**Density of states near the Fermi level and Fermi velocity in a set of crystals of space group P-6m2**

Below are density of states near the Fermi level and Fermi velocity for 14 crystals of space group P-6m2. They come from calculations with r2SCAN, carried out in VASP. Before these calculations, all structures were relaxed with PBEsol.

<table>
<tr><th>crystal</th><th>DOS within 0.2 eV of the Fermi level (states/eV per atom)</th><th>mean Fermi velocity (×10⁵ m/s)</th></tr>
<tr><td>Hf2V</td><td>0.9</td><td>2.9</td></tr>
<tr><td>Ti2BrN</td><td>0.5</td><td>3.1</td></tr>
<tr><td>Sc2V</td><td>0.8</td><td>3.3</td></tr>
<tr><td>Co2SbP</td><td>0.6</td><td>4.8</td></tr>
<tr><td>CuPt3</td><td>1.0</td><td>4.9</td></tr>
<tr><td>Ni2AuSn</td><td>0.5</td><td>5.0</td></tr>
<tr><td>Co2AsP</td><td>0.5</td><td>5.2</td></tr>
<tr><td>Co2BiP</td><td>0.4</td><td>5.3</td></tr>
<tr><td>Co2GeP</td><td>0.5</td><td>5.5</td></tr>
<tr><td>NiCu3</td><td>0.5</td><td>5.9</td></tr>
<tr><td>CuPd2Sn</td><td>0.4</td><td>6.7</td></tr>
<tr><td>SnSbF</td><td>0.4</td><td>7.7</td></tr>
<tr><td>SnBiF</td><td>0.4</td><td>7.9</td></tr>
<tr><td>Ag2AuSn</td><td>0.4</td><td>10.2</td></tr>
</table>

The Fermi velocity is highest for Ag2AuSn, with 10.2 ×10⁵ m/s, and lowest for Hf2V, with 2.9 ×10⁵ m/s. On the whole, the Fermi velocity falls as the density of states near the Fermi level rises: where the density of states near the Fermi level is higher, the Fermi velocity is mostly lower. The tendency does not hold for CuPt3 and Ti2BrN. Although CuPt3 has the higher density of states near the Fermi level, 1.0 states/eV per atom compared with 0.5 states/eV per atom, its Fermi velocity of 4.9 ×10⁵ m/s is higher than the 3.1 ×10⁵ m/s of Ti2BrN. Among the 5 crystals that contain tin, the mean Fermi velocity is 7.5 ×10⁵ m/s, compared with 4.5 ×10⁵ m/s for the remaining ones.